# Numerical experiment: minimum direct gap and effective electron mass of crystals of four elements

For each of 8 crystals of four elements, the minimum direct gap and effective electron mass were calculated with SCAN in VASP 6.6.1 and entered in the table below.

```
crystal,structure,minimum direct gap (eV),electron mass (mₑ)
HfPbBi2O6,Pmm2,1.29,0.58
TiPbBi2O6,Pmm2,1.77,0.57
BaTaNO2,P4mm,1.98,0.52
ZrTiSn2O6,P4mm,2.23,1.04
BaSrTi2O6,Pmm2,2.57,0.70
Ca2TaBiO6,C2/m,2.79,0.47
Rb2AgBiCl6,Fm-3m,3.01,0.38
BaHfN2O8,P-3m1,3.70,0.73
```

Between minimum direct gap and effective electron mass the table reveals no consistent trend. Of the crystals in the table, ZrTiSn2O6 has the largest effective electron mass, at 1.04 mₑ, and Rb2AgBiCl6 the smallest, at 0.38 mₑ. A mean effective electron mass of 0.50 mₑ is found for the 4 crystals that contain bismuth, and of 0.75 mₑ for the rest.